### Elastic constant C33 and volume per atom in a set of crystals of two elements

The table below gives the elastic constant C33 and volume per atom of 12 crystals of two elements. I calculated all values with r2SCAN in VASP 6.6.1.

```
crystal         C33 (GPa)  volume per atom (Å³)
BN (wurtzite)        1064                   5.9
Al2O3 (R-3c)          512                   8.5
Ni4W (I4/m)           342                  11.4
NiRu (P4/mmm)         354                  12.1
NiIr (P4/mmm)         364                  12.5
NbRu (P4/mmm)         347                  15.8
TiAl (P4/mmm)         186                  16.0
TaAl (P4/mmm)         232                  16.6
HfIr (P4/mmm)         348                  17.2
PdS (P4_2/mmc)        247                  18.8
Si7Sn (I-42m)         149                  21.7
SrIn2 (P6/mmm)         19                  31.1
```

BN has the highest elastic constant C33 in the table, at 1064 GPa, while SrIn2 has the lowest, at 19 GPa. Where one crystal has a higher elastic constant C33 than another, its volume per atom is in most cases smaller. The tendency does not hold for NiIr and Ni4W. The elastic constant C33 is 364 GPa for NiIr and 342 GPa for Ni4W, so it is higher for NiIr, whereas the volume per atom of NiIr (12.5 Å³) is larger than that of Ni4W (11.4 Å³). HfIr and TiAl also depart from the tendency. Although the elastic constant C33 of HfIr is higher, at 348 GPa compared with 186 GPa for TiAl, its volume per atom (17.2 Å³) is larger than that of TiAl (16.0 Å³).